**Calculated lattice parameter a, Fermi velocity and net spin moment per atom of crystals with the Heusler structure that contain tin**

For 9 crystals with the Heusler structure that contain tin, lattice parameter a, Fermi velocity and net spin moment per atom were calculated with PBEsol in the unnamed code and are tabulated below.

```
crystal  a (Å)  mean Fermi velocity (×10⁵ m/s)  net moment per atom (μB)
EuAu2Sn  7.030                           3.241                      1.70
MnRh2Sn  6.205                           4.117                      1.17
FeRu2Sn  6.148                           3.596                      1.03
CoRu2Sn  6.114                           2.055                      0.70
Ni2ReSn  6.017                           2.211                      0.31
MnNi2Sn  5.961                           4.401                      0.99
VMn2Sn   5.940                           2.305                      0.24
VCo2Sn   5.937                           1.510                      0.74
AlFe2Sn  5.920                           2.668                      0.08
```

EuAu2Sn shows the largest net spin moment per atom here (1.70 μB), while AlFe2Sn shows the smallest (0.08 μB). Broadly, a crystal with a larger lattice parameter a also has a larger net spin moment per atom. This does not hold for CoRu2Sn and MnNi2Sn. Although CoRu2Sn has the larger lattice parameter a (6.114 Å against 5.961 Å), its net spin moment per atom of 0.70 μB is smaller than the 0.99 μB of MnNi2Sn. In a further exception, the lattice parameter a of Ni2ReSn is larger than that of VCo2Sn, 6.017 Å against 5.937 Å, while its net spin moment per atom is smaller, 0.31 μB against 0.74 μB. With almost equal lattice parameters a of 5.937 Å and 5.920 Å, VCo2Sn and AlFe2Sn still differ clearly in net spin moment per atom: 0.74 μB against 0.08 μB.